# Crystals of three elements: maximum atomic spin moment and formation energy

The table lists the maximum atomic spin moment and formation energy of 13 crystals of three elements, calculated with PBE in Quantum ESPRESSO 7.5. Mean atomic masses come from the chemical formulas, not from the calculations.

```json
[
  {"crystal": "FeCoPt2", "structure": "F-43m", "max. spin moment of an atom (μB)": 3.077, "formation energy (eV/atom)": 0.03, "mean atomic mass (u)": 126.2},
  {"crystal": "Fe2NiPt3", "structure": "P2/m", "max. spin moment of an atom (μB)": 3.079, "formation energy (eV/atom)": -0.20, "mean atomic mass (u)": 125.9},
  {"crystal": "FeMo6Se8", "structure": "R-3", "max. spin moment of an atom (μB)": 3.106, "formation energy (eV/atom)": -0.41, "mean atomic mass (u)": 84.2},
  {"crystal": "Co2NiRu3", "structure": "P-3m1", "max. spin moment of an atom (μB)": 1.270, "formation energy (eV/atom)": 0.29, "mean atomic mass (u)": 80.0},
  {"crystal": "ScCoPd", "structure": "Imma", "max. spin moment of an atom (μB)": 1.342, "formation energy (eV/atom)": -0.47, "mean atomic mass (u)": 70.1},
  {"crystal": "Zr2Co3Ni", "structure": "R-3m", "max. spin moment of an atom (μB)": 0.584, "formation energy (eV/atom)": -0.32, "mean atomic mass (u)": 69.7},
  {"crystal": "LaFeO3", "structure": "P3m1", "max. spin moment of an atom (μB)": 3.520, "formation energy (eV/atom)": -2.09, "mean atomic mass (u)": 48.6},
  {"crystal": "Sr3Ru2O7", "structure": "I4/mmm", "max. spin moment of an atom (μB)": 1.072, "formation energy (eV/atom)": -1.96, "mean atomic mass (u)": 48.1},
  {"crystal": "NiAgF4", "structure": "Cmmm", "max. spin moment of an atom (μB)": 1.003, "formation energy (eV/atom)": -1.43, "mean atomic mass (u)": 40.4},
  {"crystal": "ZnFeO2", "structure": "P4/mmm", "max. spin moment of an atom (μB)": 2.689, "formation energy (eV/atom)": -0.86, "mean atomic mass (u)": 38.3},
  {"crystal": "CrGa2O4", "structure": "spinel", "max. spin moment of an atom (μB)": 2.962, "formation energy (eV/atom)": -1.57, "mean atomic mass (u)": 36.5},
  {"crystal": "CoNiF4", "structure": "Cmmm", "max. spin moment of an atom (μB)": 2.623, "formation energy (eV/atom)": -1.68, "mean atomic mass (u)": 32.3},
  {"crystal": "CrNiO3", "structure": "R3", "max. spin moment of an atom (μB)": 1.947, "formation energy (eV/atom)": -1.37, "mean atomic mass (u)": 31.7}
]
```

The highest formation energy is found for Co2NiRu3 and the lowest for LaFeO3, with 0.29 eV/atom and −2.09 eV/atom. As a rule, the mean atomic mass is higher where the formation energy is higher, with some exceptions. CrNiO3 runs against this: its formation energy is higher than that of LaFeO3 (−1.37 eV/atom against −2.09 eV/atom), yet its mean atomic mass is lower (31.7 u against 48.6 u). The 5 crystals that contain oxygen have a mean formation energy of −1.57 eV/atom. The others average −0.52 eV/atom.